This table gives the effective hole mass and band gap of 9 crystals that contain magnesium. The figures were calculated, using LDA within VASP. The crystal structures had been relaxed beforehand with a different method, PBE. We include the mean atomic mass for comparison, but it is derived from the formula rather than from the calculations.

| crystal | structure | hole mass (mₑ) | mean atomic mass (u) | band gap (eV) |
|---|---|---|---|---|
| MgZnSe2 | P6_3mc | 0.3 | 61.91 | 1.33 |
| MgHfZnSe4 | C2/m | 0.3 | 83.44 | 0.90 |
| Na4MgTe2Cl2 | I4/mmm | 0.5 | 49.15 | 0.58 |
| MgHfAl2O6 | R32 | 0.8 | 35.28 | 3.57 |
| MgPbSeS | R3m | 1.0 | 85.63 | 1.62 |
| MgHfO3 | Cmce | 1.4 | 50.16 | 3.09 |
| MgSiO3 | R3c | 1.8 | 20.08 | 4.90 |
| MgAlInO4 | R3m | 2.6 | 32.87 | 2.38 |
| Li2MgSi2O6 | R-3 | 2.6 | 17.30 | 3.39 |

There is a tendency, rather than a strict rule, for a higher mean atomic mass to accompany a smaller effective hole mass. One case running against this is MgPbSeS, whose mean atomic mass (85.63 u) exceeds that of MgZnSe2 (61.91 u) while its effective hole mass (1.0 mₑ) is larger than that of MgZnSe2 (0.3 mₑ). If we separate out the 5 crystals that contain oxygen, their mean effective hole mass comes to 1.8 mₑ, compared with 0.5 mₑ for the rest.